## Results for crystals of three elements: longitudinal speed of sound and mean nearest-neighbour distance

You'll find 12 crystals of three elements listed below together with their longitudinal speed of sound and mean nearest-neighbour distance, each calculated with LDA using VASP.

```
crystal,structure,longitudinal speed of sound (km/s),mean nearest-neighbour distance (Å)
CsK2Cl3,C2/m,3.73,3.192
In2SbP,P-4m2,4.06,2.620
GaAlSb2,P-4m2,4.43,2.636
HfInCu2,Heusler,4.48,2.705
PtMoSi,half-Heusler,4.61,2.530
Al2SbAs,P-4m2,5.20,2.519
NaAsF4,R-3m,5.28,2.127
NaAlGe,half-Heusler,5.51,2.705
Zr3HfO8,C222,6.57,2.046
Al2CoCu,P4/mmm,6.67,2.455
TiWO4,I-4m2,6.87,1.941
ScInO3,R-3,7.08,2.058
```

There is a general tendency for the mean nearest-neighbour distance to be smaller where the longitudinal speed of sound is higher. Take NaAlGe and PtMoSi, which do not fit: the longitudinal speed of sound of NaAlGe is higher (5.51 km/s, against 4.61 km/s for PtMoSi), whilst its mean nearest-neighbour distance is larger (2.705 Å, against 2.530 Å). The 3 crystals that contain oxygen have a mean longitudinal speed of sound of 6.84 km/s, compared with 4.89 km/s for the rest. Of all the crystals here, ScInO3 has the highest longitudinal speed of sound (7.08 km/s) and CsK2Cl3 the lowest (3.73 km/s).